### Results for crystals of space group P312 that contain oxygen: band gaps

Here we summarize PBE calculations in CP2K of the band gaps for 6 crystals of space group P312 that contain oxygen. The structures used here come from an earlier relaxation with PBEsol. The mean atomic mass is included for reference and follows from the formula, not from any calculation.

```
crystal    mean atomic mass (u)  band gap (eV)
Zr3Hf3O2                  105.1           0.00
MnAsPO6                    28.5           1.19
ScInCu2O4                  43.9           1.19
ScGaCu2O4                  38.2           1.56
ScAlCu2O4                  32.9           2.15
BaTaSbO6                   59.6           2.75
```

Knowing the mean atomic mass of a crystal here tells you little about its band gap. In this table, BaTaSbO6 has the largest band gap, at 2.75 eV, and Zr3Hf3O2 the smallest, at 0.00 eV. Along ScAlCu2O4 2.15 eV, ScGaCu2O4 1.56 eV, ScInCu2O4 1.19 eV, where one element moves down its group and the rest stays the same, the band gap goes down at every step.